For 14 crystals of space group F222 we calculated the volume per atom and density of states near the Fermi level with PBEsol in the unnamed plane-wave code, and the results are in the table below.

```
crystal     volume per atom (Å³)  DOS within 0.2 eV of the Fermi level (states/eV per atom)
GeSn                        22.7                                                       0.46
TiVGe4                      14.8                                                       0.44
ScVSi4                      14.1                                                       0.42
WSiGe                       14.1                                                       0.41
TaNbGe4                     15.9                                                       0.40
TiMoSi4                     13.5                                                       0.36
TiNbGe4                     15.7                                                       0.34
TaSiGe                      15.1                                                       0.34
TiVSi4                      13.1                                                       0.33
ZrNbGe4                     16.7                                                       0.31
HfNbGe4                     16.5                                                       0.31
TiTaSi2Ge2                  14.8                                                       0.28
TiNbSi4                     14.1                                                       0.25
TiTaSi4                     14.1                                                       0.25
```

Sorting by volume per atom does not bring the density of states near the Fermi level into any recognisable order. The largest volume per atom in the table belongs to GeSn (22.7 Å³), the smallest volume per atom to TiVSi4 (13.1 Å³). Replacing one element by the next one down its group does not shift the volume per atom consistently (TiNbGe4 15.7 Å³, ZrNbGe4 16.7 Å³, HfNbGe4 16.5 Å³). Crystals that contain silicon (8 of them) have a mean volume per atom of 14.1 Å³, compared with 17.1 Å³ for the others.